### Computed surface energy and ionisation energy for films that contain tin

The table covers 14 films that contain tin. Their surface energy and ionisation energy were obtained from calculations with PBE in GPAW.

```
crystal            crystal structure    film  surface energy (J/m²)  ionisation energy (eV)
K2Sn2SbAs(11-20)                P3m1   6.5 Å                   0.30                   3.347
Ge4SnC(11-20)                   P3m1   3.9 Å                   0.30                   4.509
Si2Ge2SnC(010)                    Cm   7.4 Å                   0.66                   4.582
GeSn2Te2Se(010)               P2_1/m   4.3 Å                   0.14                   4.661
Si3Ge2SnC2(11-20)               P3m1   3.6 Å                   0.51                   4.665
MgSnTeC(11-20)                   R3m   3.9 Å                   0.30                   4.884
ZnSnAsP(010)                      Cc  12.3 Å                   0.59                   5.001
ZnSnN2(11-20)                    R3m  10.2 Å                   1.16                   5.036
Cd2SnTe3(100)                 I4/mmm   4.4 Å                   0.14                   5.059
Sn2TeS3(110)                    Imm2  16.3 Å                   0.22                   5.460
BaAg2SnSe4(010)                 I222   7.7 Å                   0.14                   5.627
TiSnS4(110)                     Imma  10.2 Å                   0.22                   6.273
CdMoSnO6(11-20)                 P312   8.0 Å                   0.79                   7.236
ZnSnO3(001)                     C2/m  15.3 Å                   0.79                   7.706
```

In the table, K2Sn2SbAs(11-20) has the lowest ionisation energy, 3.347 eV, and ZnSnO3(001) the highest, 7.706 eV. The surface energy does not follow the ionisation energy in any clear way.